Calculations with CP2K at the PBE+D3(BJ) level supply the work function and density of states near the Fermi level of the 7 films with (001) faces that contain copper assembled in the table.

| crystal | crystal structure | film | work function (eV) | DOS within 0.2 eV of the Fermi level (states/eV per atom) |
|---|---|---|---|---|
| CuSn(001) | – | 7 Å, Sn at the surface | 3.9 | 0.3 |
| CuSb(001) | – | 7 Å, Sb at the surface | 3.1 | 0.3 |
| Cu(001) | – | 7 Å, Cu at the surface | 4.6 | 0.3 |
| Al4Cu(001) | – | 12 Å, Al at the surface | 4.2 | 0.4 |
| Al3InCu(001) | – | 12 Å, In at the surface | 3.9 | 0.4 |
| AlCu(001) | – | 7 Å, Al at the surface | 4.5 | 0.5 |
| SrCuO2(001) | Cmcm | 5.9 Å | 3.4 | 0.7 |

Across the table, the work function and the density of states near the Fermi level appear largely unrelated. Of the crystals in the table, Cu(001) has the largest work function, at 4.6 eV, while CuSb(001) has the smallest, at 3.1 eV.